## Calculated Poisson's ratio, shear modulus and volume per atom for crystals of space group Imm2

UPET was used to calculate Poisson's ratio, shear modulus and volume per atom at the PET-OMat-S level for 10 crystals of space group Imm2, and the table reports the values obtained.

```
crystal	Poisson's ratio	shear modulus (GPa)	volume per atom (Å³)
Cd4HgTe5	0.331	13	36.494
GaIn4Bi2P3	0.318	18	30.224
TiSnP2N6	0.310	72	13.575
Zn3Te2Se	0.294	22	27.498
Al2InAsP2	0.267	38	23.370
RhRu3	0.266	158	13.825
TaNbP2	0.262	112	16.050
Ga2InSb2As	0.258	26	29.779
AlGa2As2P	0.244	41	22.706
Ge9Pb	0.227	34	25.684
```

Of all entries, RhRu3 has the highest shear modulus, 158 GPa, and Cd4HgTe5 the lowest, 13 GPa. A higher shear modulus is mostly accompanied by a smaller volume per atom. The tendency does not hold for RhRu3 compared with TiSnP2N6. Although the shear modulus of RhRu3 is higher (158 GPa against 72 GPa), its volume per atom, 13.825 Å³, is larger than the 13.575 Å³ of TiSnP2N6.